The table lists the density, longitudinal speed of sound, shear modulus and bulk modulus of 11 crystals of space group Cm that contain sulfur, as calculated with PET-OMat-S in UPET.

```
crystal,density (g/cm³),longitudinal speed of sound (km/s),shear modulus (GPa),bulk modulus (GPa)
CaMnSeS,3.9,5.0,28.74,61
Zn3Ga3Sb2AsS3,4.7,4.5,31.21,53
Zn5Te2Se2S,5.1,4.1,25.41,51
ZnIn2SeS3,4.3,3.9,20.23,38
Zn7Hg2Te6S3,5.7,3.6,20.45,45
Cd12Te2Se9S,5.3,3.4,15.00,43
Cd6Te3SeS2,5.3,3.4,14.21,41
Zn4Pb4SeS7,5.8,3.3,16.16,43
CdAg2SnTe3S,5.6,3.1,12.60,38
Pb4Se5S3,6.3,2.7,14.16,28
CdPbSeS,5.9,2.3,6.00,23
```

A higher longitudinal speed of sound is in general accompanied by a lower density. An exception is formed by Zn7Hg2Te6S3 and Cd12Te2Se9S: Zn7Hg2Te6S3 has the higher longitudinal speed of sound (3.6 km/s against 3.4 km/s), yet its density is higher (5.7 g/cm³ against 5.3 g/cm³).